### Table of computed density and lattice parameter a for crystals of space group I4_1/a

This table gives calculated values of the density and lattice parameter a for 10 crystals of space group I4_1/a. The calculations used SevenNet-0 and were carried out in SevenNet. The mean atomic mass follows from the formula of each compound and is included for reference, not as a calculated result.

\begin{tabular}{lrrr}
\hline
crystal & mean atomic mass (u) & density (g/cm³) & a (Å) \\
\hline
HfGeSe4 & 95 & 6.8 & 6.4083 \\
BiAsO4 & 58 & 7.3 & 5.1586 \\
RbReO4 & 56 & 4.6 & 6.0032 \\
HfNbO4 & 56 & 8.2 & 5.0838 \\
HfGeO4 & 53 & 8.3 & 4.8884 \\
CeGeO4 & 46 & 6.2 & 5.1246 \\
Mn2CdO4 & 41 & 5.4 & 6.4068 \\
ZrGeO4 & 38 & 5.8 & 4.9282 \\
TiGeO4 & 31 & 5.2 & 4.7338 \\
Li4HN & 7 & 1.2 & 4.8698 \\
\hline
\end{tabular}

Among the crystals in the table, HfGeSe4 has the largest lattice parameter a, at 6.4083 Å, and TiGeO4 has the smallest lattice parameter a, at 4.7338 Å. A higher mean atomic mass is, for the most part, accompanied by a larger lattice parameter a.

A counterexample is provided by HfNbO4 and Mn2CdO4. With a mean atomic mass of 56 u, HfNbO4 exceeds the 41 u of Mn2CdO4 in this respect, yet its lattice parameter a is smaller: 5.0838 Å, as opposed to 6.4068 Å for Mn2CdO4. Descending one group of the periodic table in a single element gives the series TiGeO4 4.7338 Å, ZrGeO4 4.9282 Å, HfGeO4 4.8884 Å, along which the lattice parameter a shows no uniform trend.